## Calculated lattice parameter a and effective hole mass of crystals of space group P3m1

In this example we consider 12 crystals of space group P3m1. For each of them the lattice parameter a and effective hole mass were calculated at the PBEsol+D3(BJ) level using SIESTA, and the results are collected in the following table. It should be kept in mind that such calculations cannot show whether every one of these crystals can be made, and some of them exist only on paper.

```
crystal     a (Å)  hole mass (mₑ)
CdPbTe2     4.521           0.408
Zn3Cd3Te5S  4.329           0.232
Mg3Zn3Te5S  4.315           0.366
ZnCdAsI     4.177           0.141
Mg2ZnCdSe4  4.160           0.411
AlIn5P6     4.084           0.216
MgZnSe2     4.084           0.362
In4Se3S     3.944           0.134
Zn3TeS2     3.937           0.246
Zn2CdHgS4   3.928           0.453
AlBSbP      3.735           0.283
Mg2ZnCdO4   3.326           1.017
```

Knowing the lattice parameter a of a crystal in this table does not allow a reliable guess at its effective hole mass. Averaged over the 4 crystals that contain tellurium, the lattice parameter a comes to 4.276 Å, compared with 3.930 Å for the others. The lattice parameter a ranges from 3.326 Å for Mg2ZnCdO4 to 4.521 Å for CdPbTe2.